Calculations with PBEsol, run in GPAW, provide the Poisson's ratio, elastic constant C33 and elastic constant C13 of the 9 crystals of space group P-6m2 in the table below.

<table>
<tr><th>crystal</th><th>Poisson's ratio</th><th>C33 (GPa)</th><th>C13 (GPa)</th></tr>
<tr><td>NiRu2Mo</td><td>0.31</td><td>494.4</td><td>190</td></tr>
<tr><td>NbRuGe</td><td>0.32</td><td>393.0</td><td>101</td></tr>
<tr><td>Au3Pd</td><td>0.40</td><td>245.8</td><td>130</td></tr>
<tr><td>Ag3Pd</td><td>0.36</td><td>222.6</td><td>88</td></tr>
<tr><td>Y4AsPSe3</td><td>0.38</td><td>107.3</td><td>34</td></tr>
<tr><td>MgZnSe2</td><td>0.36</td><td>77.6</td><td>36</td></tr>
<tr><td>KHfPBr2</td><td>0.41</td><td>69.2</td><td>17</td></tr>
<tr><td>KSnPBr2</td><td>0.36</td><td>57.5</td><td>15</td></tr>
<tr><td>CaLiGa</td><td>0.29</td><td>35.4</td><td>15</td></tr>
</table>

We find no clear pattern between the elastic constant C33 and the Poisson's ratio in these crystals. The lowest Poisson's ratio belongs to CaLiGa (0.29), the highest Poisson's ratio to KHfPBr2 (0.41). Splitting the table, we find a mean Poisson's ratio of 0.38 for the 3 crystals that contain phosphorus and of 0.34 for all others.